We report calculated volume per atom and density for 12 crystals of space group P1. Calculations used r2SCAN in GPAW. The mean atomic mass is not a calculated quantity. It follows directly from the chemical formula.

```
crystal        volume per atom (Å³)  mean atomic mass (u)  density (g/cm³)
Si5C7                          9.30                    19              3.3
Si2GeSnO8                     16.59                    31              3.1
SiGe3N4O2                     13.33                    33              4.2
SiGeSnO6                      14.33                    35              4.1
Na6B2Se5S                     23.02                    42              3.0
KIO3                          17.75                    43              4.0
Ge2SnS4O2                     21.85                    47              3.6
SiGe                          19.50                    50              4.3
Al4Cu4Te3SeS4                 22.00                    60              4.5
Al4Co2CuPt                    12.89                    61              7.8
Li2HgSiTeSe3                  26.12                    76              4.8
AlGaInSb3                     30.82                    96              5.2
```

Crystals with a larger volume per atom tend to have a higher mean atomic mass. Compared with Al4Co2CuPt, Na6B2Se5S has a larger volume per atom (23.02 Å³ against 12.89 Å³), while its mean atomic mass is lower (42 u against 61 u).

It is not established by these calculations that all listed crystals can be synthesised, and some of them exist only as models.